### Volume per atom, maximum atomic spin moment, Fermi velocity and degree of spin polarisation near the Fermi level for crystals of two elements: calculated values

The table below gives the volume per atom, maximum atomic spin moment, Fermi velocity and degree of spin polarisation near the Fermi level of 10 crystals of two elements, as calculated with PBEsol in VASP.

```json
[
  {"crystal": "Co3Pd (Imm2)", "volume per atom (Å³)": 11.6, "max. spin moment of an atom (μB)": 1.743, "mean Fermi velocity (×10⁵ m/s)": 3.3, "degree of spin polarisation (%)": 69},
  {"crystal": "CoNi (WC type)", "volume per atom (Å³)": 10.4, "max. spin moment of an atom (μB)": 1.633, "mean Fermi velocity (×10⁵ m/s)": 3.2, "degree of spin polarisation (%)": 71},
  {"crystal": "Mn3Pd (Cu3Au type)", "volume per atom (Å³)": 11.4, "max. spin moment of an atom (μB)": 0.548, "mean Fermi velocity (×10⁵ m/s)": 3.2, "degree of spin polarisation (%)": 18},
  {"crystal": "CoCu3 (Pmm2)", "volume per atom (Å³)": 11.1, "max. spin moment of an atom (μB)": 1.413, "mean Fermi velocity (×10⁵ m/s)": 2.9, "degree of spin polarisation (%)": 55},
  {"crystal": "Ni3Pt (R-3m)", "volume per atom (Å³)": 11.9, "max. spin moment of an atom (μB)": 0.707, "mean Fermi velocity (×10⁵ m/s)": 2.7, "degree of spin polarisation (%)": 77},
  {"crystal": "MnCo (Cmmm)", "volume per atom (Å³)": 10.7, "max. spin moment of an atom (μB)": 1.773, "mean Fermi velocity (×10⁵ m/s)": 2.6, "degree of spin polarisation (%)": 7},
  {"crystal": "Ni3Pd (Cmmm)", "volume per atom (Å³)": 11.6, "max. spin moment of an atom (μB)": 0.727, "mean Fermi velocity (×10⁵ m/s)": 2.4, "degree of spin polarisation (%)": 79},
  {"crystal": "CrGe (P6_3/mmc)", "volume per atom (Å³)": 18.1, "max. spin moment of an atom (μB)": 2.084, "mean Fermi velocity (×10⁵ m/s)": 2.2, "degree of spin polarisation (%)": 59},
  {"crystal": "TmSb (rock salt)", "volume per atom (Å³)": 28.7, "max. spin moment of an atom (μB)": 1.442, "mean Fermi velocity (×10⁵ m/s)": 0.8, "degree of spin polarisation (%)": 88},
  {"crystal": "CaSm (P4/mmm)", "volume per atom (Å³)": 37.7, "max. spin moment of an atom (μB)": 5.695, "mean Fermi velocity (×10⁵ m/s)": 0.8, "degree of spin polarisation (%)": 82}
]
```

Of all crystals listed, CaSm has the largest volume per atom, at 37.7 Å³, and CoNi the smallest, at 10.4 Å³. A tendency can be seen for the volume per atom to be smaller where the Fermi velocity is higher.

An exception is seen with Co3Pd and MnCo: Co3Pd has the higher Fermi velocity (3.3 ×10⁵ m/s against 2.6 ×10⁵ m/s), yet its volume per atom (11.6 Å³) is larger than that of MnCo (10.7 Å³). The mean volume per atom is 10.9 Å³ among the 4 crystals that contain cobalt and 19.9 Å³ among the others.